# Density, mean nearest-neighbour distance and formation energy in crystals of space group P-3m1

For 8 crystals of space group P-3m1, we calculated the density, mean nearest-neighbour distance and formation energy with PBE, using VASP. The results are collected in the table that follows. Only the mean atomic mass does not come from the calculations, since it is determined by the formula.

| crystal | mean atomic mass (u) | density (g/cm³) | mean nearest-neighbour distance (Å) | formation energy (eV/atom) |
|---|---|---|---|---|
| LiTi2O3 | 25.11 | 4.38 | 2.1039 | −2.544 |
| Sc5NiN6 | 30.63 | 4.65 | 2.2079 | −1.460 |
| Al2GaP3 | 36.10 | 3.61 | 2.5420 | −0.228 |
| LaSc2N3 | 45.14 | 5.48 | 2.3594 | −1.564 |
| NbW2C3 | 82.77 | 12.79 | 2.1887 | −0.068 |
| SrCd2As2 | 92.46 | 5.80 | 2.8459 | −0.630 |
| ZnSn2Te2Se | 106.16 | 6.28 | 2.9762 | −0.283 |
| Cs3Bi2Br9 | 109.70 | 4.33 | 3.0962 | −1.359 |

No crystal here exceeds Cs3Bi2Br9 in mean nearest-neighbour distance, which reaches 3.0962 Å, and none falls below LiTi2O3, at 2.1039 Å. As a rule of thumb, the mean nearest-neighbour distance follows the mean atomic mass here. A crystal whose mean atomic mass is higher mostly has a mean nearest-neighbour distance that is larger. One exception is NbW2C3. Its mean atomic mass of 82.77 u is higher than the 36.10 u of Al2GaP3, but its mean nearest-neighbour distance, at 2.1887 Å, is smaller than that of Al2GaP3, at 2.5420 Å.